**Table of minimum direct gap and effective electron mass for crystals of four elements**

In this experiment 9 crystals of four elements were calculated with WC in GPAW 26.7.0, and their minimum direct gap and effective electron mass are set out below. The structures used here come from an earlier relaxation carried out with r2SCAN.

```
crystal      structure  minimum direct gap (eV)  electron mass (mₑ)
Sr2NbBiO6         Amm2                      3.4               2.776
SrCaZr2O6       P4/mmm                      3.3               0.502
Pb2CBr2O3       P4/mbm                      2.6               0.522
Y2CuAgO4         P-6m2                      2.3               0.772
CuBSeS             P-4                      1.5               0.476
CuAgBi2O4        P-6m2                      1.3               0.411
Cd2Pb2Te3Se       P3m1                      1.2               0.234
ZnPbTeSe          P3m1                      0.9               0.380
NbVAg2O6         Fm-3m                      0.3               0.270
```

Of the crystals in the table, Sr2NbBiO6 has the largest effective electron mass, at 2.776 mₑ, and Cd2Pb2Te3Se the smallest, at 0.234 mₑ. Sorting the table by minimum direct gap shows the effective electron mass increasing for the most part. SrCaZr2O6 and Y2CuAgO4 do not fit the pattern. With 3.3 eV, SrCaZr2O6 has a larger minimum direct gap than Y2CuAgO4 with 2.3 eV, yet the effective electron mass of SrCaZr2O6 (0.502 mₑ) is smaller than that of Y2CuAgO4 (0.772 mₑ).